## Computed mean nearest-neighbour distance, minimum direct gap, electron affinity and surface energy for films with (110) faces

Listed here are the mean nearest-neighbour distance, minimum direct gap, electron affinity and surface energy of 15 films with (110) faces. Each value was computed with PBE in VASP.

```
crystal         crystal structure    film  mean nearest-neighbour distance (Å)  minimum direct gap (eV)  electron affinity (eV)  surface energy (J/m²)
SnTe(110)               rock salt   9.1 Å                               2.9972                     0.58                   3.948                   0.19
InSb(110)             zinc blende   4.7 Å                               2.8271                     1.32                   3.774                   0.29
Pb2SeS(110)                P4/mmm   6.0 Å                               2.7538                     1.44                   2.997                   0.12
Ba2S3(110)                 I4_1md   4.3 Å                               2.6374                     1.83                   2.468                   0.29
In2Se3(110)                  Imm2   3.9 Å                               2.5444                     1.79                   4.048                   0.25
CdS(110)              zinc blende  12.6 Å                               2.5233                     1.48                   4.519                   0.35
Li2Se(110)           antifluorite   4.3 Å                               2.5057                     3.19                   2.027                   0.40
AlAs(110)             zinc blende   4.1 Å                               2.4137                     2.12                   3.687                   0.57
Cs2GaAgF6(110)              Fm-3m   9.5 Å                               2.2127                     2.62                   3.758                   0.28
LiF(110)                rock salt   7.2 Å                               1.9431                     6.03                   1.113                   0.76
SiSnC2(110)                 I-42d   8.4 Å                               1.9308                     0.34                   4.691                   2.30
LiAgF2(110)                Pmn2_1   8.5 Å                               1.9280                     1.81                   4.710                   0.19
MgO(110)              zinc blende   4.9 Å                               1.9199                     2.78                   2.760                   1.34
In2Ge2O7(110)                C2/m  10.6 Å                               1.8471                     1.69                   5.864                   0.74
LiPN2(110)                  I-42d   6.4 Å                               1.6887                     3.21                   2.947                   1.82
```

A higher surface energy goes with a smaller mean nearest-neighbour distance in most cases here. An exception is CdS(110). It has a higher surface energy than LiAgF2(110) (0.35 J/m² and 0.19 J/m²), yet a larger mean nearest-neighbour distance (2.5233 Å and 1.9280 Å). SiSnC2(110) and In2Ge2O7(110) break the tendency too. SiSnC2(110) has the higher surface energy, 2.30 J/m² against 0.74 J/m². Yet its mean nearest-neighbour distance is larger: 1.9308 Å against 1.8471 Å. SnTe(110) has the largest mean nearest-neighbour distance in the table, 2.9972 Å. LiPN2(110) has the smallest mean nearest-neighbour distance, 1.6887 Å.